The table lists 11 crystals of space group P-3m1 with their density and elastic constant C44. All values were calculated with PET-OMAD-S in UPET 0.3.1.

\begin{tabular}{lrr}
\hline
crystal & density (g/cm³) & C44 (GPa) \\
\hline
Y3Mg2Al & 3.79 & 22 \\
ZrCu2Sb2 & 7.60 & 23 \\
LiGaS2 & 3.61 & 25 \\
CaAl2Si2 & 2.42 & 36 \\
Nb2C & 7.92 & 37 \\
CaMg2As2 & 3.46 & 40 \\
MgPb2S3 & 6.48 & 51 \\
IrRu & 17.83 & 155 \\
HfMo2N3 & 11.01 & 163 \\
ZrHf2C2N & 11.09 & 183 \\
Hf2TaC3 & 13.54 & 208 \\
\hline
\end{tabular}

Of all the crystals here, IrRu has the highest density: 17.83 g/cm³. At the other end sits CaAl2Si2, with 2.42 g/cm³. Crystals with a higher elastic constant C44 tend to have a higher density as well. The rule is not strict. CaMg2As2 and ZrCu2Sb2 break the pattern. With 40 GPa against 23 GPa, CaMg2As2 has the higher elastic constant C44. Its density of 3.46 g/cm³ is lower than the 7.60 g/cm³ of ZrCu2Sb2. Split the table in two. The 3 crystals that contain hafnium have a mean density of 11.88 g/cm³. The others have a mean of 6.64 g/cm³.